The following table gathers calculated values of the lattice parameter b, volume per atom and formation energy for 6 crystals of space group Pm that contain selenium. All of them come from vdW-DF-C09 calculations carried out in SIESTA.

| crystal | b (Å) | volume per atom (Å³) | formation energy (eV/atom) |
|---|---|---|---|
| InSb3Te5Se | 4.27 | 31.122 | -0.200 |
| ScSb3Te5Se | 4.20 | 30.882 | -0.455 |
| GaSb3Te5Se | 4.18 | 30.399 | -0.176 |
| Bi4Se5S | 4.16 | 28.399 | -0.445 |
| Bi4SeS5 | 4.06 | 26.210 | -0.521 |
| MoTeSe | 3.42 | 22.956 | -0.409 |

In this set, no crystal exceeds InSb3Te5Se in lattice parameter b (4.27 Å), and none falls below MoTeSe (3.42 Å). The crystals line up in the same sequence whether one sorts them by volume per atom or by lattice parameter b. If we separate out the 3 crystals that contain antimony, their mean lattice parameter b comes to 4.22 Å, while the rest average 3.88 Å.